Films that contain magnesium: work function and mean nearest-neighbour distance

In the following table, 10 films that contain magnesium are compared by their work function and mean nearest-neighbour distance. These values come from calculations with LDA in CP2K.

| crystal | crystal structure | film | work function (eV) | mean nearest-neighbour distance (Å) |
|---|---|---|---|---|
| MgZn2CdO4(010) | Amm2 | 3.9 Å | 5.85 | 1.9334 |
| Mg2ZnHgO4(110) | – | 8 Å, Hg at the surface | 3.60 | 2.0827 |
| MgZnAg6(100) | – | 8 Å, Zn at the surface | 4.67 | 2.7459 |
| CaMgAg6(100) | – | 8 Å, Ca at the surface | 3.70 | 2.8211 |
| MgAg3(100) | – | 8 Å, Mg at the surface | 4.37 | 2.8212 |
| MgCdAg6(100) | – | 8 Å, Cd at the surface | 4.64 | 2.8329 |
| Mg3Cd(10-11) | P6_3/mmc | 11.0 Å | 3.91 | 3.0192 |
| MgSc(110) | CsCl type | 10.1 Å | 3.92 | 3.0569 |
| MgIn(110) | P4/mmm | 6.9 Å | 4.08 | 3.1310 |
| YMg(110) | CsCl type | 10.8 Å | 3.92 | 3.2217 |

Looking at the mean nearest-neighbour distance, the two ends of the range are YMg(110) with 3.2217 Å and MgZn2CdO4(010) with 1.9334 Å. Knowing the work function of a crystal here does not say much about its mean nearest-neighbour distance.